# Calculated minimum optical phonon frequency, maximum zone-centre phonon frequency without LO shift, volume per atom and density for crystals of space group Amm2 that contain sulfur

The table below lists the minimum optical phonon frequency, maximum zone-centre phonon frequency without LO shift, volume per atom and density of 7 crystals of space group Amm2 that contain sulfur, all calculated with PET-MAD-S 1.6 in UPET 0.3.1.

| crystal | min. optical phonon at Γ (cm⁻¹) | max. phonon at Γ, no LO shift (cm⁻¹) | volume per atom (Å³) | density (g/cm³) |
|---|---|---|---|---|
| Zn3CdSeS3 | 40 | 313 | 21.74 | 4.618 |
| Be3CdSeS3 | 63 | 580 | 17.76 | 3.677 |
| Ga4Au4TeSe6S | -34 | 344 | 36.19 | 4.876 |
| KNa2S3 | 58 | 489 | 25.08 | 2.001 |
| CsNa2S3 | -43 | 487 | 29.65 | 2.567 |
| ZnHg3S4 | 12 | 300 | 24.33 | 6.785 |
| CdCu3SeS3 | 43 | 315 | 19.61 | 5.063 |

On the whole, crystals with a higher maximum zone-centre phonon frequency without LO shift have a lower density, though the trend is not strict. One exception is Be3CdSeS3 against KNa2S3: Be3CdSeS3 has the higher maximum zone-centre phonon frequency without LO shift (580 cm⁻¹ against 489 cm⁻¹), yet its density is higher, at 3.677 g/cm³ compared with 2.001 g/cm³. The density is highest for ZnHg3S4 and lowest for KNa2S3, at 6.785 g/cm³ and 2.001 g/cm³ respectively. A negative entry in this phonon table marks an imaginary frequency, and a structure with one is not stable in the form given. Calculations of this kind do not show whether all of these crystals can be made, and some of them exist only on paper.